### Surface energy, density of states near the Fermi level and net spin moment per atom of films with (10-10) faces

We calculated surface energy, density of states near the Fermi level and net spin moment per atom for 12 films with (10-10) faces. The method was PBE, and the program was Quantum ESPRESSO.

```
crystal         crystal structure    film  surface energy (J/m²)  DOS within 0.2 eV of the Fermi level (states/eV per atom)  net moment per atom (μB)
NiPt(10-10)                  R-3m   6.3 Å                    1.9                                                       1.74                       0.6
MnTe(10-10)             NiAs type  11.0 Å                    0.4                                                       0.63                       2.1
Ni2Pd(10-10)            CdI2 type  11.4 Å                    1.7                                                       1.67                       0.6
CrSb(10-10)             NiAs type  10.4 Å                    0.9                                                       0.45                       1.5
Ni(10-10)                     hcp   4.3 Å                    2.0                                                       2.07                       0.8
Fe2Si(10-10)                P-3m1  13.6 Å                    2.2                                                       0.64                       1.0
Co2Pd(10-10)             P6_3/mmc   7.2 Å                    1.9                                                       1.39                       1.4
NiPd(10-10)                 P-3m1   7.0 Å                    1.4                                                       1.75                       0.5
ZnCo(10-10)                P6/mmm   7.1 Å                    1.3                                                       0.93                       0.7
MnCrSe2(10-10)              P-3m1   9.9 Å                    0.5                                                       0.57                       2.0
Co(10-10)                     hcp  13.0 Å                    2.3                                                       0.94                       1.7
FePd(10-10)                  R-3m   6.3 Å                    1.6                                                       0.84                       1.7
```

As a tendency, a higher density of states near the Fermi level goes with a smaller net spin moment per atom. One exception involves Co(10-10) and Fe2Si(10-10). Of the two, Co(10-10) has the higher density of states near the Fermi level, 0.94 states/eV per atom to 0.64 states/eV per atom. Its net spin moment per atom, at 1.7 μB, is larger than the 1.0 μB of Fe2Si(10-10). ZnCo(10-10) and Co(10-10) have nearly the same density of states near the Fermi level, 0.93 states/eV per atom and 0.94 states/eV per atom. Their net spin moment per atom differs clearly: 0.7 μB against 1.7 μB. The 4 crystals that contain nickel have a mean net spin moment per atom of 0.6 μB. The others average 1.5 μB.